### Point defects in crystals that contain silicon: calculated maximum gap near the Fermi level and maximum atomic spin moment

The table that follows reports the maximum gap near the Fermi level and maximum atomic spin moment of 13 point defects in crystals that contain silicon, each calculated with LDA in GPAW. The calculations start from structures that had already been relaxed with PBE.

| crystal | crystal structure | defect | max. gap near the Fermi level (eV) | max. spin moment of an atom (μB) |
|---|---|---|---|---|
| HfSiC2 | R3m | Y-doped, +2.25% biaxial strain in the (0001) plane, cell of 28 atoms | 1.014 | 0.189 |
| Si | I-43m | Ga-doped, cell of 46 atoms | 1.061 | 0.065 |
| Mg2SiGeN4 | Pc | Bi-doped, cell of 32 atoms | 1.354 | 0.113 |
| Si3Ge3N8 | P-6 | 6.25% C | 1.589 | 0.227 |
| ZrSi5N8 | I-4 | N interstitial, cell of 29 atoms | 1.641 | 0.147 |
| Hf2SiGeO8 | I-4 | Nb-doped, cell of 24 atoms | 2.788 | 0.711 |
| Si5GeN8 | I-4 | Si vacancy (site 2 of 2), cell of 27 atoms | 2.961 | 0.253 |
| Si3N4 | I-43d | In-doped, cell of 28 atoms | 3.598 | 0.041 |
| ZrHfSi2O8 | I-4m2 | Si vacancy (site 2 of 2), cell of 35 atoms | 3.733 | 0.500 |
| Si2GeO6 | C2 | 25% Al | 4.003 | 0.151 |
| SiGeO4 | I-4 | Ga-doped, cell of 30 atoms | 4.096 | 0.124 |
| SiO2 | P6_322 | Bi-doped, cell of 36 atoms | 4.360 | 0.142 |
| Al2SiO5 | P-1 | Si vacancy (site 2 of 2), cell of 31 atoms | 4.524 | 0.547 |

The maximum atomic spin moment does not follow the maximum gap near the Fermi level in any evident way across this set.